Calculated density, formation energy and volume per atom for crystals of four elements

Table of density, formation energy and volume per atom for 16 crystals of four elements. The calculations were done in CP2K with PBE. Expect slightly too low densities here, since PBE usually gives volumes slightly larger than measured.

```
crystal        structure  density (g/cm³)  formation energy (eV/atom)  volume per atom (Å³)
Sr2HfTiO6           I4/m             6.32                     −3.2909                 13.07
ZrTi2Pb3O9        P4/mmm             7.94                     −2.3235                 13.28
LaTiSe2N      I2_12_12_1             5.83                     −1.4099                 20.44
Cs2Ge2Br3Cl3       P-4m2             3.76                     −1.3027                 33.44
Sc2AlInN4           Pmm2             5.31                     −1.0633                 11.25
Ta3NbAsP3             Cm            10.22                     −0.8819                 16.32
Ba4Zn2Bi3Sb           Cm             6.07                     −0.8034                 39.08
Al2Ga2InP5           R3m             3.48                     −0.4712                 22.07
VCo2NiSi2         P2_1/m             6.76                     −0.4634                 11.61
Ni3Pt3Si2Ge        I-4m2            11.11                     −0.4519                 14.78
HfTa2W3C6             Pm            14.74                     −0.3735                 10.92
Mg6BiSbAs2          Fmm2             3.69                     −0.3627                 28.17
MnHg5Te4Se2           Cm             7.02                     −0.2885                 34.04
TiNbVCo9            P4mm             8.73                     −0.1539                 11.45
NbW2SiGe5             Cm            10.06                     −0.0374                 15.63
Cd3Si3B2C2         P-6m2             5.22                      0.7578                 14.87
```

In this table, formation energy and density don't show any clear relation. The 4 crystals that contain titanium have a mean formation energy of −1.7946 eV/atom. For the others the mean is −0.4785 eV/atom.